# Computed elastic constant C12, density and Poisson's ratio, crystals of space group Im-3m

This table holds the elastic constant C12, density and Poisson's ratio of 14 crystals of space group Im-3m, calculated with MACE-MPA-0 in MACE.

\begin{tabular}{lrrr}
\hline
crystal & C12 (GPa) & density (g/cm³) & Poisson's ratio \\
\hline
AgSe3 & 26.62 & 6.55 & 0.306 \\
CoW7 & 236.48 & 17.96 & 0.326 \\
Cs4GePb3Br12 & 9.02 & 4.37 & 0.312 \\
V7Pt & 167.13 & 8.44 & 0.367 \\
Cs4CaPb3Br12 & 8.40 & 4.21 & 0.315 \\
Mn3FeNi12 & 151.52 & 8.45 & 0.283 \\
Hf4Ni7Ge6 & 100.17 & 10.50 & 0.280 \\
Ta4Co7Ge6 & 140.66 & 11.41 & 0.283 \\
Ta3Mo5 & 180.68 & 12.80 & 0.354 \\
Cs4SnPb3Br12 & 8.73 & 4.32 & 0.324 \\
Ti4Co7Si6 & 113.99 & 6.20 & 0.236 \\
Ca3Au8 & 38.59 & 10.98 & 0.389 \\
Ti3AlNi4 & 139.07 & 6.34 & 0.421 \\
V7Ru & 148.63 & 7.04 & 0.358 \\
\hline
\end{tabular}

The density ranges from 4.21 g/cm³ for Cs4CaPb3Br12 to 17.96 g/cm³ for CoW7. Sorting by elastic constant C12 roughly sorts by density too, since higher elastic constants C12 tend to come with higher densities. An exception is V7Ru: its elastic constant C12 is higher than that of Ca3Au8 (148.63 GPa against 38.59 GPa), yet its density is lower (7.04 g/cm³ against 10.98 g/cm³). I see the same break in the pattern for V7Pt compared with Ta4Co7Ge6. V7Pt has a higher elastic constant C12, 167.13 GPa to 140.66 GPa, while its density (8.44 g/cm³) is lower than that of Ta4Co7Ge6 (11.41 g/cm³). Taking only the 3 crystals that contain lead, I get a mean density of 4.30 g/cm³, against 9.70 g/cm³ for all other entries.